Mean nearest-neighbour distance and density for a set of crystals of space group P4/mmm

The table below lists the mean nearest-neighbour distance and density of 15 crystals of space group P4/mmm, all calculated with vdW-DF-C09 in SIESTA.

```
crystal,mean nearest-neighbour distance (Å),density (g/cm³)
Ti5Ru3,2.633,7.66
Ba2ZrHfO6,2.259,7.28
Cs2ScAgCl6,2.696,3.88
Sr2HfTiO6,2.130,6.43
InAs,2.866,6.57
Al2NiOs,2.555,9.80
InP,2.763,5.57
NaLaTi2O6,2.082,5.04
ZrAl,2.983,5.17
BaTiAl2O6,1.989,5.37
InSb,3.052,6.80
ZrHfSi2,2.670,7.11
TiSiPb2O6,2.027,8.61
Sr2TiTaO6,2.129,6.63
LiSbS2,2.646,3.98
```

The density spans from 3.88 g/cm³ for Cs2ScAgCl6 up to 9.80 g/cm³ for Al2NiOs. Judging from these values, mean nearest-neighbour distance and density are not related in any evident manner. Along the series InP 5.57 g/cm³, InAs 6.57 g/cm³, InSb 6.80 g/cm³, in which one element moves down its group, the density rises at each step. For BaTiAl2O6, the mean nearest-neighbour distance is 1.989 Å and the density is 5.37 g/cm³. For TiSiPb2O6, the mean nearest-neighbour distance is nearly the same at 2.027 Å, while the density is clearly different at 8.61 g/cm³. These calculations leave open whether each crystal can be made. Several may exist only on paper.